Table of effective electron mass, effective hole mass and minimum direct gap for crystals that contain selenium

I ran LDA calculations in GPAW 26.7.0 for 9 crystals that contain selenium, and the table gives the effective electron mass, effective hole mass and minimum direct gap that came out of them. The geometries were fixed in advance by a relaxation with PBEsol, and these calculations used them as they were. The mean atomic mass is given by the formula and does not depend on the calculations.

| crystal | structure | electron mass (mₑ) | hole mass (mₑ) | mean atomic mass (u) | minimum direct gap (eV) |
|---|---|---|---|---|---|
| MgZnSe2 | Cm | 0.13 | 0.3 | 61.91 | 1.64 |
| MgZnSe2 | P3m1 | 0.12 | 0.3 | 61.91 | 1.45 |
| Sc2AlGaSe6 | R3 | 0.53 | 0.3 | 66.04 | 1.19 |
| Zn2Cd2SeS3 | P3m1 | 0.10 | 0.3 | 66.34 | 0.57 |
| KLiNb2Se4 | P-3m1 | 0.79 | 0.6 | 68.47 | 1.30 |
| MgCdSe2 | P3m1 | 0.11 | 0.3 | 73.66 | 1.16 |
| CsLiSe2 | P6_3/mmc | 0.51 | 1.0 | 74.45 | 1.31 |
| MgCd2Te2Se | P3m1 | 0.08 | 0.2 | 97.22 | 0.68 |
| WSe3 | P4/ncc | 0.30 | 0.6 | 105.19 | 0.53 |

On the whole, the mean atomic mass is lower where the minimum direct gap is larger, though not in every case. CsLiSe2 and Zn2Cd2SeS3 go against this: with 1.31 eV against 0.57 eV, CsLiSe2 has the larger minimum direct gap, while its mean atomic mass (74.45 u) is higher than that of Zn2Cd2SeS3 (66.34 u). The minimum direct gap ranges from 0.53 eV for WSe3 to 1.64 eV for MgZnSe2 (Cm). If I take the 3 crystals that contain cadmium, their minimum direct gaps average 0.80 eV. For the rest of the table the average is 1.24 eV.